Below are the maximum zone-centre phonon frequency without LO shift, density, minimum optical phonon frequency and volume per atom of 9 crystals of space group P4/mmm that contain carbon, each obtained from a SevenNet-l3i5 calculation in SevenNet 0.13.0.

```
crystal    max. phonon at Γ, no LO shift (cm⁻¹)  density (g/cm³)  min. optical phonon at Γ (cm⁻¹)  volume per atom (Å³)
MgGaHC                                    629.6             4.18                           -624.4                  10.6
MgAlHC                                    858.0             2.79                           -585.9                   9.6
MgInHC                                    707.7             4.95                           -423.9                  12.8
Ti3GeSnC3                                 531.5             6.01                           -280.5                  12.8
HfWCN                                     511.8            14.13                           -269.3                  11.4
ZrVC2                                     619.0             6.12                           -152.1                  11.3
La6ZnGeC2                                 356.4             5.90                            -72.0                  28.0
La6ZnAlC2                                 347.2             5.58                            -54.6                  28.3
La6ZnSiC2                                 390.6             5.71                            -36.3                  27.6
```

Where the maximum zone-centre phonon frequency without LO shift is higher, the minimum optical phonon frequency is usually lower. Compare MgAlHC and MgGaHC: maximum zone-centre phonon frequency without LO shift 858.0 cm⁻¹ against 629.6 cm⁻¹, minimum optical phonon frequency -585.9 cm⁻¹ against -624.4 cm⁻¹. Despite the higher maximum zone-centre phonon frequency without LO shift, MgAlHC has the higher minimum optical phonon frequency. MgAlHC 858.0 cm⁻¹, MgGaHC 629.6 cm⁻¹, MgInHC 707.7 cm⁻¹: one element replaced down the group, the maximum zone-centre phonon frequency without LO shift not monotonic. For MgGaHC and ZrVC2 the maximum zone-centre phonon frequency without LO shift agrees closely (629.6 cm⁻¹, 619.0 cm⁻¹), while the minimum optical phonon frequency differs clearly (-624.4 cm⁻¹, -152.1 cm⁻¹).

Where the phonon table gives a negative frequency, the frequency is imaginary, and the structure is not stable in the form computed. These calculations do not show whether all of these crystals can be made. Some exist only on paper.